## Density of states near the Fermi level, distance to the site's neighbours and change in volume per atom of point defects in crystals that contain molybdenum

Here we collect the density of states near the Fermi level, distance to the site's neighbours and change in volume per atom of 6 point defects in crystals that contain molybdenum. Every value was calculated with PBEsol, using ABINIT.

| crystal | crystal structure | defect | DOS within 0.4 eV of the Fermi level (states/eV per atom) | mean distance to neighbours (Å) | change in volume (%) |
|---|---|---|---|---|---|
| TiMo2 | Fmmm | 25% Zr | 0.9 | 2.7659 | 2.7 |
| WMo | Pmmm | 25% Zr | 0.5 | 2.7960 | 3.3 |
| ReMoO6 | P4mm | 16.7% F | 0.3 | 1.9342 | 2.3 |
| MoN | P6_3mc | 12.5% W | 0.4 | 2.1536 | 0.2 |
| MoH | P4_2/mmc | 25% F | 0.5 | 2.1396 | 11.9 |
| Ti3MoSi4 | Pm | 25% Sn | 0.6 | 2.7379 | 9.6 |

No crystal here goes above the density of states near the Fermi level of TiMo2 with 25% Zr, which is 0.9 states/eV per atom, or below that of ReMoO6 with 16.7% F, which is 0.3 states/eV per atom. If you sort the crystals by distance to the site's neighbours, the density of states near the Fermi level generally climbs along with it, if not at every single step. Not every crystal fits, though. WMo with 25% Zr has a larger distance to the site's neighbours than Ti3MoSi4 with 25% Sn (2.7960 Å against 2.7379 Å), yet a lower density of states near the Fermi level (0.5 states/eV per atom against 0.6 states/eV per atom).